## Crystals of four elements: calculated volume per atom, Debye temperature and shear modulus

We report the volume per atom, Debye temperature and shear modulus of 10 crystals of four elements, calculated at the MACE-MPA-0 level with MACE 0.3.16.

<table>
<tr><th>crystal</th><th>structure</th><th>volume per atom (Å³)</th><th>elastic Debye temperature (K)</th><th>shear modulus (GPa)</th></tr>
<tr><td>La4Al3GaO12</td><td>R-3</td><td>11.4</td><td>568.4</td><td>97.3</td></tr>
<tr><td>TaNbAl2O8</td><td>Cm</td><td>12.4</td><td>545.5</td><td>73.5</td></tr>
<tr><td>LaY7H8O8</td><td>P4mm</td><td>12.9</td><td>524.9</td><td>66.7</td></tr>
<tr><td>LaSc2BO6</td><td>R32</td><td>12.3</td><td>427.5</td><td>39.4</td></tr>
<tr><td>TiPtRu2Si4</td><td>Pm</td><td>14.5</td><td>408.2</td><td>71.4</td></tr>
<tr><td>Sc2AlBiO6</td><td>R32</td><td>12.7</td><td>369.6</td><td>36.4</td></tr>
<tr><td>HfTa2NbN4</td><td>P2/m</td><td>11.1</td><td>327.2</td><td>60.2</td></tr>
<tr><td>Zr3TiN4O2</td><td>Amm2</td><td>17.2</td><td>311.1</td><td>22.3</td></tr>
<tr><td>Zr2TeSO2</td><td>P2_1</td><td>16.8</td><td>300.7</td><td>32.5</td></tr>
<tr><td>InCu2Au2Bi</td><td>I4mm</td><td>19.7</td><td>156.8</td><td>18.8</td></tr>
</table>

In this set, the Debye temperature spans 156.8 K (InCu2Au2Bi) to 568.4 K (La4Al3GaO12). The shear modulus and the Debye temperature broadly rise together: where the shear modulus is higher, the Debye temperature is mostly higher. The trend does not hold for TiPtRu2Si4 and LaY7H8O8. Although TiPtRu2Si4 has the higher shear modulus (71.4 GPa versus 66.7 GPa), its Debye temperature of 408.2 K is lower than the 524.9 K of LaY7H8O8. The mean Debye temperature comes to 506.9 K across the 3 crystals that contain lanthanum, and to 345.6 K across the others.